Maximum gap near the Fermi level and maximum atomic spin moment of point defects in crystals that contain titanium

The table lists maximum gap near the Fermi level and maximum atomic spin moment for 6 point defects in crystals that contain titanium, all calculated with revTPSS in VASP. All structures come from an earlier relaxation with PBEsol, a different method.

| crystal | crystal structure | defect | max. gap near the Fermi level (eV) | max. spin moment of an atom (μB) |
|---|---|---|---|---|
| BaTi2PbO6 | Pmm2 | 8.33% N | 0.71 | 0.509 |
| HfTiO4 | Pmc2_1 | In-doped, cell of 24 atoms | 3.36 | 0.323 |
| TiO2 | C2 | F-doped, cell of 24 atoms | 3.67 | 0.325 |
| Zr2HfTiO8 | P-42m | La-doped, cell of 24 atoms | 3.38 | 0.115 |
| ZrTiO4 | I-4m2 | Zr vacancy, −1% biaxial strain in the (001) plane, cell of 29 atoms | 2.23 | 0.904 |
| HfTiPb2O6 | R3m | 25% Ag | 2.00 | 0.336 |

Crystals with a larger maximum gap near the Fermi level mostly have a smaller maximum atomic spin moment, though not without exceptions. F-doped TiO2 runs against this: its maximum gap near the Fermi level is larger than that of In-doped HfTiO4 (3.67 eV against 3.36 eV), yet its maximum atomic spin moment, 0.325 μB, is larger than the 0.323 μB of In-doped HfTiO4. At the top of the range, the Zr vacancy in ZrTiO4 reaches a maximum atomic spin moment of 0.904 μB. At the bottom stands La-doped Zr2HfTiO8 with 0.115 μB.